Results for crystals of space group Cmmm: volume per atom, density and formation energy

Using the unnamed code and PBEsol, we obtained the volume per atom, density and formation energy of 10 crystals of space group Cmmm, listed in the table that follows. The mean atomic mass in the table is not a calculated quantity. It follows directly from the chemical formula.

```
crystal   volume per atom (Å³)  mean atomic mass (u)  density (g/cm³)  formation energy (eV/atom)
Zn2NiH4                  7.766                  27.6             5.91                      0.0905
NbVO4                   10.757                  34.6             5.35                     -2.5414
HfTiO4                  11.389                  48.4             7.06                     -3.2785
Ni3PtSi8                13.810                  49.7             5.97                     -0.4428
V5Sn                    14.136                  62.2             7.31                     -0.0520
TiNbPd14                14.651                 101.9            11.55                     -0.3457
SrZn4Cu                 17.288                  68.8             6.61                     -0.1868
In3Ni2Au                18.395                 109.8             9.91                     -0.2082
La3Sn7                  27.402                 124.8             7.56                     -0.7138
W2MoSe9                 31.730                  97.9             5.12                      0.1776
```

Crystals with a larger volume per atom tend to have a higher mean atomic mass as well, though not necessarily without exceptions. Compare W2MoSe9 and In3Ni2Au. W2MoSe9 has the larger volume per atom, 31.730 Å³ against 18.395 Å³, yet the mean atomic mass of W2MoSe9, at 97.9 u, is lower than the 109.8 u of In3Ni2Au.